Calculated electron affinity and minimum direct gap for sheets that contain germanium

The table lists electron affinity and minimum direct gap for 9 sheets that contain germanium. All values were calculated at the r2SCAN+D3(BJ) level with VASP 6.6.1.

```
crystal	form	electron affinity (eV)	minimum direct gap (eV)
GeP	2 layers	4.1	1.51
GeSn2S6	single layer	5.3	1.90
ZnGeCl6	single layer	4.9	3.12
GeAs	2 layers	3.8	1.36
GeSn3S8	2 layers	5.4	1.53
Ge2CO2	2 layers	5.6	2.11
GeAsSe	single layer	3.7	2.29
GeSnSe2S2	2 layers	5.6	0.61
TiGeTe6	2 layers	4.4	0.52
```

Sorting by minimum direct gap does not bring any clear order into the electron affinity. 3 crystals in the table contain sulfur. Their mean electron affinity is 5.4 eV, compared with 4.4 eV for the remaining ones.